## Table of change in volume per atom and distance to the site's neighbours for point defects in crystals that contain magnesium

The table below lists the change in volume per atom and distance to the site's neighbours of 16 point defects in crystals that contain magnesium. All values were calculated with MACE-MPA-0 in MACE 0.3.16.

```
crystal      crystal structure                      defect  change in volume (%)  mean distance to neighbours (Å)
Mg3Cd3Te5Se               P3m1                    16.7% In                 1.803                           3.0933
Mg5Hg3                P6_3/mcm  Al-doped, cell of 32 atoms                −0.397                           3.0391
Mg2Cd2Te3Se                 C2                    16.7% Sb                 0.749                           2.7896
Mg3CdTe3Se                Pmm2  Ga-doped, cell of 32 atoms                −0.469                           2.7355
Mg7CdTe2S6                P3m1                    14.3% Au                −0.910                           2.6580
Mg2CdSe2S               Cmc2_1                      25% As                 1.963                           2.6218
Mg2SeS                    R-3m   N-doped, cell of 32 atoms                −2.350                           2.3285
Mg4ZnO5                   Immm   F-doped, cell of 50 atoms                 1.233                           2.2755
Mg2Al3GaO8                  Cm  Sn-doped, cell of 28 atoms                 5.417                           2.2587
MgZnGe2O6                   R3   B-doped, cell of 40 atoms                −0.236                           2.1701
MgAl2O4                   Imma                     6.25% F                 1.363                           2.0978
Mg2ZnCdO4                  R3m  Ga-doped, cell of 32 atoms                 0.479                           2.0690
MgF2                    rutile                     6.25% O                 1.741                           2.0560
MgZn2CdO4                 Amm2                      25% Fe                 0.407                           2.0423
MgZn5O6                     Cm  Li-doped, cell of 36 atoms                −0.753                           2.0162
MgZnAl4O8                F-43m                     12.5% N                 2.551                           1.9725
```

The distance to the site's neighbours is largest for Mg3Cd3Te5Se with 16.7% In (3.0933 Å) and smallest for MgZnAl4O8 with 12.5% N (1.9725 Å). The distance to the site's neighbours and the change in volume per atom do not appear to be related in any clear way for these crystals. Although the distance to the site's neighbours of F-doped Mg4ZnO5 (2.2755 Å) is close to that of Sn-doped Mg2Al3GaO8 (2.2587 Å), their changes in volume per atom differ clearly, at 1.233 % and 5.417 %.